Using GPAW with local orbitals, I obtained the ionisation energy, surface energy and minimum direct gap of 9 films that contain chlorine at the PBE level. These calculated values are listed in the table.

| crystal | crystal structure | film | ionisation energy (eV) | surface energy (J/m²) | minimum direct gap (eV) |
|---|---|---|---|---|---|
| K2BrCl(110) | P4/mmm | 6.6 Å | 6.1 | 0.159 | 4.499 |
| NaCl(110) | rock salt | 12.1 Å | 6.3 | 0.361 | 4.227 |
| SrPbCl4(11-20) | R-3m | 10.0 Å | 6.8 | 0.251 | 4.099 |
| Li3AgBrCl3(100) | I4mm | 10.3 Å | 5.7 | 0.192 | 3.282 |
| Pb2ClOF(110) | Cmme | 10.6 Å | 5.5 | 0.460 | 2.720 |
| CuCl(11-20) | wurtzite | 5.7 Å | 5.0 | -0.075 | 2.151 |
| CuAgCl2(11-20) | P3m1 | 3.9 Å | 4.8 | 0.177 | 1.371 |
| InAuAsCl(100) | Pmn2_1 | 4.1 Å | 5.4 | 0.124 | 1.165 |
| Y2Cl3(010) | C2/m | 3.8 Å | 2.9 | 0.579 | 0.153 |

The calculated ionisation energy is lowest for Y2Cl3(010), with 2.9 eV, and highest for SrPbCl4(11-20), with 6.8 eV. The minimum direct gap and the ionisation energy broadly go together in this table. A larger minimum direct gap usually comes with a higher ionisation energy. I find a departure from this tendency in K2BrCl(110) and SrPbCl4(11-20). The minimum direct gap is 4.499 eV for K2BrCl(110) and 4.099 eV for SrPbCl4(11-20), so it is larger for K2BrCl(110), yet the ionisation energy of K2BrCl(110), 6.1 eV, is lower than the 6.8 eV of SrPbCl4(11-20).